The densities of states near the Fermi level of crystals that contain nickel compared

Consider the 9 crystals that contain nickel in the table below, whose densities of states near the Fermi level have been obtained from PW91 calculations run in FLEUR. The crystal structures used here had been relaxed beforehand with another method, PBEsol. The mean atomic mass is simply obtained from the formula of each crystal, not from the calculations.

```
crystal             DOS within 0.2 eV of the Fermi level (states/eV per atom)  mean atomic mass (u)
CoNiSi4 (R-3m)                                                           0.18                  38.3
AlNi (CsCl type)                                                         0.41                  42.8
NiS (NiAs type)                                                          0.62                  45.4
Al5NiRh4 (P4/m)                                                          0.40                  60.5
NiCu5 (C2/m)                                                             0.41                  62.7
Ni4CuAgSn2 (Pm)                                                          0.60                  80.5
Ni3PtGe4 (Pm)                                                            0.33                  82.7
NiPd2RuGe2 (P-4m2)                                                       0.76                  86.3
In3Ni2 (P-3m1)                                                           0.32                  92.4
```

The density of states near the Fermi level is highest for NiPd2RuGe2, at 0.76 states/eV per atom, and lowest for CoNiSi4, at 0.18 states/eV per atom. Sorting the crystals by mean atomic mass leaves the density of states near the Fermi level scattered, so within this table the two are not clearly related.